# Crystals of space group Cmmm: calculated transverse speed of sound and mean nearest-neighbour distance

The values in the table were obtained from SevenNet-0 calculations in SevenNet 0.13.0 and cover the transverse speed of sound and mean nearest-neighbour distance of 8 crystals of space group Cmmm. The column for mean atomic mass was filled in from the formulas, not from the calculations.

```
crystal,transverse speed of sound (km/s),mean atomic mass (u),mean nearest-neighbour distance (Å)
Ba2Br2O,1.62,90.09,2.97
V5Au,1.88,75.28,2.52
Na2YTe2F,2.03,68.18,2.76
Ta2IrRuO8,2.60,65.27,2.01
GaFeCo2,2.22,60.86,2.46
ZnCd2Co6Si3,2.69,60.67,2.42
Y3NbO7,3.79,42.87,2.12
VGeO4,3.89,31.26,1.92
```

Crystals with a higher transverse speed of sound mostly had a lower mean atomic mass. The tendency did not hold for Ta2IrRuO8 and GaFeCo2. Although the transverse speed of sound of Ta2IrRuO8 was higher (2.60 km/s, compared with 2.22 km/s), its mean atomic mass came out higher (65.27 u, compared with 60.86 u). VGeO4 gave the highest transverse speed of sound of all the crystals listed (3.89 km/s), and Ba2Br2O gave the lowest transverse speed of sound (1.62 km/s).